## Minimum optical phonon frequency, elastic constant C44 and lattice parameter a of crystals of space group P-6m2 that contain nitrogen, calculated values

The table lists 11 crystals of space group P-6m2 that contain nitrogen. For each, the minimum optical phonon frequency, elastic constant C44 and lattice parameter a come from PBEsol calculations run in VASP.

```
crystal,min. optical phonon at Γ (cm⁻¹),C44 (GPa),a (Å)
ZrTiN2,212,103.44,3.0481
TiNb2N3,167,168.98,2.9165
Ta2MoN3,121,170.81,2.9100
WMo3N4,113,243.86,2.8365
Zr2HfNbN4,105,134.54,3.0956
Zr2TaNbN4,97,148.59,3.0409
ZrHf3N4,95,144.20,3.1302
MgTiIn2N4,88,82.28,3.5201
Nb4AlSiN2,86,151.94,3.0071
YNbSN2,74,76.82,3.6413
YGaN2,-283,92.27,3.7539
```

On the whole, the lattice parameter a is smaller where the elastic constant C44 is higher. An exception is ZrHf3N4: its elastic constant C44 is higher than that of ZrTiN2 (144.20 GPa against 103.44 GPa), yet its lattice parameter a is larger (3.1302 Å against 3.0481 Å). The elastic constant C44 is highest for WMo3N4 (243.86 GPa) and lowest for YNbSN2 (76.82 GPa). Read any negative phonon frequency in the table as imaginary. An imaginary frequency means the structure is not stable in this form.